# Computed values of band gap, effective electron mass and mean nearest-neighbour distance for crystals that contain lutetium

Values of band gap, effective electron mass and mean nearest-neighbour distance are given for 15 crystals that contain lutetium. All were obtained from PBE calculations performed with VASP.

```
crystal             band gap (eV)  electron mass (mₑ)  mean nearest-neighbour distance (Å)
La4Lu2ScAlO12 (Cm)          3.509                2.59                                2.133
LaLuSe3 (P2_1/m)            1.460                0.58                                2.817
LuYGa2O6 (P4/mmm)           2.858                0.51                                2.068
LuAl3O6 (R-3)               4.688                0.39                                1.919
LaLu2SbO6 (R32)             1.069                0.59                                2.203
Lu2AlGaO6 (C2/m)            3.396                0.37                                1.988
LuAl6GaO12 (R3)             4.595                0.38                                1.902
Na2LaLuO4 (I-4m2)           3.487                0.41                                2.302
LuMgAlC2 (P-4m2)            0.387                0.28                                2.237
LaLuY2N3F3 (Pm)             1.616                0.85                                2.294
LaLu2BiO6 (P-3m1)           1.300                0.52                                2.224
LuY2ClO4 (P4/mmm)           1.538                0.52                                2.344
La2LuAl3O9 (Cmmm)           3.332                0.55                                2.026
Lu2HfSiO7 (Cm)              4.423                0.45                                1.857
LuScAl2O6 (P4/mmm)          1.806                0.70                                1.982
```

The band gap is largest for LuAl3O6, at 4.688 eV, and smallest for LuMgAlC2, at 0.387 eV. A larger band gap tends to accompany a smaller mean nearest-neighbour distance, though not in every case.

La4Lu2ScAlO12 and LuScAl2O6 are one exception. La4Lu2ScAlO12 has the larger band gap of the two, 3.509 eV compared with 1.806 eV, while its mean nearest-neighbour distance, 2.133 Å, is larger than that of LuScAl2O6, 1.982 Å. The 12 crystals in the table that contain oxygen differ in mean band gap from the others: 3.000 eV compared with 1.154 eV.